Below are density of states near the Fermi level and work function of 6 films with (101) faces, all computed with PBEsol using the unnamed plane-wave code.

| crystal | crystal structure | film | DOS within 0.2 eV of the Fermi level (states/eV per atom) | work function (eV) |
|---|---|---|---|---|
| NiRuSi4(101) | – | 13 Å, Si at the surface | 0.3 | 5.0 |
| W2Ge3As(101) | – | 12 Å, As at the surface | 0.3 | 4.8 |
| V5S4(101) | I4/m | 5.9 Å | 0.7 | 3.8 |
| Ti2Pd(101) | I4/mmm | 5.9 Å | 1.3 | 3.6 |
| Th2Al(101) | – | 9 Å, Al at the surface | 1.2 | 3.4 |
| Ti2N(101) | rutile | 10.2 Å | 0.9 | 3.1 |

Where the density of states near the Fermi level is higher, the work function is usually smaller. This does not hold for Ti2Pd(101) and Ti2N(101). Although Ti2Pd(101) has the higher density of states near the Fermi level (1.3 states/eV per atom against 0.9 states/eV per atom), its work function of 3.6 eV is larger than the 3.1 eV of Ti2N(101).